Calculated mean nearest-neighbour distance and density of crystals that contain niobium

Here we look at 11 crystals that contain niobium. Their mean nearest-neighbour distance and density, as listed below, are results of calculations with LDA, performed in VASP 6.6.1. Unlike the other columns, the mean atomic mass does not come from the calculations but from the formula of each crystal.

<table>
<tr><th>crystal</th><th>structure</th><th>mean nearest-neighbour distance (Å)</th><th>density (g/cm³)</th><th>mean atomic mass (u)</th></tr>
<tr><td>TaNb</td><td>CsCl type</td><td>2.826</td><td>13.084</td><td>136.93</td></tr>
<tr><td>TaNb</td><td>Cmmm</td><td>2.813</td><td>13.193</td><td>136.93</td></tr>
<tr><td>NbW2</td><td>CdI2 type</td><td>2.742</td><td>15.967</td><td>153.53</td></tr>
<tr><td>NbTeSe</td><td>R3m</td><td>2.646</td><td>7.184</td><td>99.83</td></tr>
<tr><td>ScNbCo2Bi2</td><td>R3m</td><td>2.544</td><td>10.292</td><td>112.28</td></tr>
<tr><td>SrNbBiS6</td><td>P312</td><td>2.520</td><td>4.590</td><td>64.65</td></tr>
<tr><td>Nb2VB3</td><td>I4/mmm</td><td>2.181</td><td>6.724</td><td>44.86</td></tr>
<tr><td>LaNbO4</td><td>P-4m2</td><td>2.159</td><td>6.732</td><td>49.30</td></tr>
<tr><td>Sr2HfNbO6</td><td>I4/m</td><td>2.126</td><td>7.008</td><td>54.26</td></tr>
<tr><td>TaNbN2</td><td>Cm</td><td>2.070</td><td>11.318</td><td>75.47</td></tr>
<tr><td>Li2TaNbO6</td><td>C2/m</td><td>1.968</td><td>5.586</td><td>38.37</td></tr>
</table>

Of the crystals in the table, NbW2 has the highest density, 15.967 g/cm³, and SrNbBiS6 has the lowest, 4.590 g/cm³. When we compare density and mean atomic mass, we find that the two tend to rise together: a higher density mostly goes with a higher mean atomic mass. Not every crystal fits this picture. For Nb2VB3 the density is 6.724 g/cm³, which is higher than the 4.590 g/cm³ of SrNbBiS6, but for SrNbBiS6 the mean atomic mass is 64.65 u, and that of Nb2VB3, 44.86 u, is lower. Although the atoms of SrNbBiS6 are heavier on average than those of Nb2VB3, SrNbBiS6 has the lower density. This follows from the volumes per atom, 23.39 Å³ for SrNbBiS6 and 11.08 Å³ for Nb2VB3. Density equals mean atomic mass divided by volume per atom, and here the larger volume outweighs the larger mass. If we separate the 3 crystals that contain oxygen from the rest, we find an average density of 6.442 g/cm³ for this group and 10.294 g/cm³ for the remaining crystals.